The table below lists the mean nearest-neighbour distance, density of states near the Fermi level and density of 18 crystals that contain molybdenum, as I calculated them with PBE in Quantum ESPRESSO. The mean atomic mass is listed for reference and follows from the formula alone.

```
crystal             mean atomic mass (u)  mean nearest-neighbour distance (Å)  DOS within 0.2 eV of the Fermi level (states/eV per atom)  density (g/cm³)
NiMo2 (fluorite)                    83.5                                 2.49                                                       1.33              8.8
Ti3Co2Mo (Fmm2)                     59.6                                 2.52                                                       1.30              6.9
TiCo6Mo (P-6m2)                     62.2                                 2.47                                                       0.94              9.0
NiMoP (P-62m)                       61.9                                 2.31                                                       0.75              8.3
TiMo5 (P2/m)                        87.9                                 2.71                                                       0.62              9.3
ReMoB2 (I4_1md)                     75.9                                 2.09                                                       0.58             12.3
MoH (P4_2/mmc)                      48.5                                 1.84                                                       0.56              8.5
TaNbMo3 (R3m)                      112.3                                 2.75                                                       0.53             11.2
NbW2Mo3 (Amm2)                     124.7                                 2.74                                                       0.48             12.8
NbW2Mo2 (Cm)                       130.5                                 2.74                                                       0.47             13.3
TaMoN2 (Pnnm)                       76.2                                 2.20                                                       0.46             12.1
W6Mo (R-3)                         171.3                                 2.75                                                       0.46             17.7
MoN (P6_3/mmc)                      55.0                                 2.16                                                       0.39              9.1
MoAs2 (C2/m)                        81.9                                 2.57                                                       0.38              7.9
LaMoGe3 (P6_3/mmc)                  90.5                                 2.71                                                       0.38              7.5
WMoC2 (P-3m1)                       76.0                                 2.21                                                       0.34             12.0
Sr2TiMoO6 (I4/m)                    41.5                                 2.14                                                       0.34              5.5
MoPH (P-6m2)                        42.6                                 2.12                                                       0.31              6.3
```

Crystals with a higher density mostly have a higher mean atomic mass as well. I note ReMoB2 and LaMoGe3 as one departure from the rule. The density of ReMoB2 (12.3 g/cm³) is higher than that of LaMoGe3 (7.5 g/cm³), and still its mean atomic mass, 75.9 u, is lower than 90.5 u. I find LaMoGe3 to be less dense than ReMoB2 despite its heavier atoms. Each atom occupies more space (20.10 Å³ against 10.24 Å³), and that accounts for the difference. Of the crystals listed, W6Mo has the highest density (17.7 g/cm³) and Sr2TiMoO6 the lowest density (5.5 g/cm³).